# Crystals of space group R3m: calculated band gaps

Using FLEUR with LDA (VWN), I calculated the band gaps of 6 crystals of space group R3m, as listed below. All structures had been relaxed with PBE+D3(BJ) first, and the calculations here were done on those. I took the mean atomic mass directly from the formula, as it did not come out of the calculations.

| crystal | mean atomic mass (u) | band gap (eV) |
|---|---|---|
| AsP | 53 | 0.000 |
| Zn2AsBr | 71 | 0.000 |
| AuSbSeS | 107 | 0.000 |
| SbAsTeSe2 | 96 | 0.253 |
| Bi2Te2Se | 150 | 0.288 |
| Ga4Se3S | 68 | 0.712 |

For the 3 crystals that contain arsenic, the band gap averaged 0.084 eV, compared with 0.333 eV for the remaining ones. Plotting the mean atomic mass against the band gap for these crystals gave no clear pattern.